Calculations with WC in SIESTA provided the maximum atomic spin moment and maximum gap near the Fermi level for the 6 aluminium vacancies in the following table. Before these calculations, all structures had been relaxed with PBE.

| crystal | crystal structure | defect | max. spin moment of an atom (μB) | max. gap near the Fermi level (eV) |
|---|---|---|---|---|
| La2CrAlO6 | R-3 | Al vacancy, cell of 39 atoms | 2.53 | 1.18 |
| TaNbAl2N4O2 | P1 | Al vacancy (site 1 of 2), cell of 29 atoms | 0.88 | 2.37 |
| InAlN2 | P3m1 | Al vacancy, cell of 35 atoms | 0.59 | 0.58 |
| AlGaO3 | Cm | Al vacancy (6-fold site), cell of 29 atoms | 0.55 | 2.76 |
| Al3InO6 | R3 | Al vacancy (site 1 of 3), cell of 39 atoms | 0.42 | 3.01 |
| La3Al2GaO9 | P-3m1 | Al vacancy, cell of 44 atoms | 0.38 | 3.03 |

On the whole, the maximum gap near the Fermi level runs against the maximum atomic spin moment, with a larger maximum atomic spin moment usually accompanied by a smaller maximum gap near the Fermi level. One case against the tendency: the Al vacancy in La2CrAlO6, with a larger maximum atomic spin moment than the Al vacancy in InAlN2 (2.53 μB against 0.59 μB), has a maximum gap near the Fermi level of 1.18 eV, which is larger than the 0.58 eV of the Al vacancy in InAlN2.